**A table of minimum direct gap, mean nearest-neighbour distance and density for crystals of space group I4/mmm**

The table below collects the minimum direct gap, mean nearest-neighbour distance and density of 6 crystals of space group I4/mmm, all of them calculated with r2SCAN in VASP 6.6.1.

```
crystal	minimum direct gap (eV)	mean nearest-neighbour distance (Å)	density (g/cm³)
K2MgF4	7.7	2.166	2.9
KCuO	1.7	2.117	3.4
Na2PtH4	2.6	1.883	4.6
ZnSn4S5	0.7	2.488	4.7
K2HgO2	2.6	2.250	4.8
BaAu2S2	0.5	2.833	8.8
```

Among these crystals the minimum direct gap is largest for K2MgF4, at 7.7 eV, and smallest for BaAu2S2, at 0.5 eV. The minimum direct gap and the density tend to run in opposite directions: where the minimum direct gap is larger, the density is mostly lower. A departure from this tendency is seen for K2HgO2 and KCuO. Of the two, K2HgO2 has the larger minimum direct gap, 2.6 eV compared with 1.7 eV, whereas its density, 4.8 g/cm³, is higher than the 3.4 g/cm³ of KCuO.